Density, formation energy and lattice parameter a of crystals of space group I222

In the following table, 14 crystals of space group I222 are compared by their density, formation energy and lattice parameter a. These values come from calculations with PBE in VASP. The column with the mean atomic mass follows from the formula alone and is not a calculated result.

```
crystal       density (g/cm³)  mean atomic mass (u)  formation energy (eV/atom)   a (Å)
Ba4MgZnAs4              4.860                 93.87                      −0.987  6.6766
BaAg2SnSe4              5.521                 98.46                      −0.737  7.1491
Mg14SiGeN12             3.058                 21.75                      −0.711  5.5059
BaHg2SnSe4              6.543                121.64                      −0.690  6.9941
K3Nb2Ag6PS12            3.782                 56.92                      −0.628  6.6660
RbNaO6                  2.542                 25.56                      −0.565  7.1515
K3NbAg6P2S12            3.736                 54.34                      −0.556  6.6551
GaInS2                  4.284                 62.17                      −0.447  6.3873
Cs4VInP4                3.788                 82.13                      −0.439  6.3111
GaInSe2                 5.319                 85.62                      −0.434  6.6183
LiCuAg6O4               7.301                 65.14                      −0.360  5.8433
Na4TaSbAs4              3.958                 69.44                      −0.340  6.7804
Na4VSbAs4               3.385                 56.44                      −0.338  6.5835
GaInTe2                 5.850                109.94                      −0.254  7.0057
```

When the crystals are compared, those with a higher mean atomic mass usually also show a higher density, though there may be exceptions. An exception is Ba4MgZnAs4: its mean atomic mass is higher than that of LiCuAg6O4 (93.87 u against 65.14 u), yet its density is lower (4.860 g/cm³ against 7.301 g/cm³). The heavier atoms of Ba4MgZnAs4 would on their own raise the density, but they take up more room, at 32.08 Å³ per atom against 14.82 Å³ for LiCuAg6O4. As density is the mean atomic mass divided by the volume per atom, this is why Ba4MgZnAs4 ends up the less dense of the two. Another case that does not fit is the comparison of Cs4VInP4 with GaInS2. Here Cs4VInP4 reaches a higher mean atomic mass of 82.13 u, compared with 62.17 u for GaInS2, and yet its density of 3.788 g/cm³ is lower than the 4.284 g/cm³ of GaInS2. It may seem surprising that Cs4VInP4 is less dense than GaInS2 while having the heavier atoms. The explanation is the volume per atom, which is 36.01 Å³ for Cs4VInP4 and 24.09 Å³ for GaInS2. Density is the mean atomic mass divided by this volume, and the larger volume outweighs the higher mass. A mean density of 3.295 g/cm³ is found for the 3 crystals that contain sodium, while the other crystals have a mean of 4.913 g/cm³. The series GaInS2 4.284 g/cm³, GaInSe2 5.319 g/cm³, GaInTe2 5.850 g/cm³ changes only one element, which moves down a group of the periodic table. The density increases at each step.

These results do not show whether each crystal can be produced in practice, and some of the structures exist only on paper.